Calculated density of states near the Fermi level, distance to the site's neighbours and change in volume per atom of point defects in crystals that contain tellurium

The table lists the density of states near the Fermi level, distance to the site's neighbours and change in volume per atom of 13 point defects in crystals that contain tellurium. All values were calculated with rev-vdW-DF2 in VASP 6.6.1.

```
crystal     crystal structure                      defect  DOS within 0.4 eV of the Fermi level (states/eV per atom)  mean distance to neighbours (Å)  change in volume (%)
WMo3Te8                    Pm  Se-doped, cell of 24 atoms                                                      0.345                           2.5415                 -0.78
ZrWTe2Se2                P3m1  Ga-doped, cell of 24 atoms                                                      0.205                           2.7665                  1.27
AuGe2SbTe5               P3m1  Cd-doped, cell of 36 atoms                                                      0.495                           3.0654                 -0.62
PtGeSb2Te5               P3m1  In-doped, cell of 36 atoms                                                      0.506                           3.0882                  1.09
TiTeSe                  P-6m2                    12.5% Nb                                                      0.733                           2.6194                  0.03
HfMoTeSe3                P3m1  Ta-doped, cell of 24 atoms                                                      0.531                           2.6107                  0.71
HfWTe3S                  P3m1  In-doped, cell of 24 atoms                                                      0.347                           2.6846                  0.92
HfTeSe                  P-6m2                    12.5% Ta                                                      0.500                           2.8178                 -1.46
W2Te3S                     Pm                      25% Sb                                                      0.455                           2.6686                  2.30
HfTe2               CdI2 type  Sn-doped, cell of 27 atoms                                                      0.375                           3.0059                 -1.76
GaGe2SbTe5               P3m1                        5% P                                                      0.342                           2.8139                 -1.59
MoTe2                  P2_1/m                    6.25% Bi                                                      0.382                           2.8483                 -0.61
TaWTe4                  P-6m2  Bi-doped, cell of 24 atoms                                                      0.367                           3.0281                  3.96
```

The largest distance to the site's neighbours in the table belongs to In-doped PtGeSb2Te5, with 3.0882 Å. The smallest belongs to Se-doped WMo3Te8, with 2.5415 Å. The distance to the site's neighbours and the density of states near the Fermi level show no clear relation in this table. Split the table into the 3 crystals that contain germanium and the others. The mean distance to the site's neighbours is 2.9892 Å in the first group. It is 2.7591 Å in the second.